Computed volume per atom and effective hole mass for crystals that contain lithium

The table below holds the volume per atom and effective hole mass of 10 crystals that contain lithium, obtained from vdW-DF-C09 calculations performed in SIESTA 5.4.2.

```
crystal           structure  volume per atom (Å³)  hole mass (mₑ)
LiLaBr4                R-3m                  27.0            1.55
Li2VSbO6                R-3                   9.9            1.98
Li2Se          antifluorite                  18.0            0.60
Li2SbPO6                R-3                   9.1            2.50
Li2TaNbO6                R3                  10.6            2.12
LiBiSe2                R-3m                  23.7            0.45
LiSbSeO                 R3m                  17.3            0.63
Li2ZnGeTe2Se2            P1                  26.6            0.34
Li2Te          antifluorite                  23.1            0.48
LiSiNO               Pca2_1                   9.9            2.00
```

The largest effective hole mass belongs to Li2SbPO6 (2.50 mₑ), the smallest to Li2ZnGeTe2Se2 (0.34 mₑ). Crystals with a larger volume per atom tend to have a smaller effective hole mass. LiLaBr4 departs from this trend: its volume per atom of 27.0 Å³ exceeds the 23.1 Å³ of Li2Te, yet its effective hole mass of 1.55 mₑ is larger than the 0.48 mₑ of Li2Te. A nearly equal volume per atom does not imply a similar effective hole mass: LiLaBr4 and Li2ZnGeTe2Se2 show 27.0 Å³ and 26.6 Å³, but 1.55 mₑ and 0.34 mₑ. The 4 crystals that contain selenium have a mean effective hole mass of 0.51 mₑ, the others one of 1.77 mₑ.